This page collects calculated longitudinal speed of sound, Poisson's ratio and transverse speed of sound for 7 crystals of two elements. The calculations used rSCAN as implemented in GPAW 26.7.0.

```
crystal             longitudinal speed of sound (km/s)  Poisson's ratio  transverse speed of sound (km/s)
GaP (R-3m)                                        6.24            0.227                             3.713
PbTe (rock salt)                                  3.11            0.239                             1.819
AlSb (zinc blende)                                4.87            0.254                             2.796
InAs (zinc blende)                                4.15            0.281                             2.293
TlI (rock salt)                                   1.98            0.325                             1.008
TlBr (rock salt)                                  2.11            0.351                             1.009
CuBr (zinc blende)                                3.50            0.395                             1.458
```

Crystals with a higher transverse speed of sound mostly have a lower Poisson's ratio. An exception appears with CuBr, whose transverse speed of sound of 1.458 km/s exceeds that of TlI (1.008 km/s). Its Poisson's ratio, 0.395, is nevertheless higher than that of TlI, 0.325.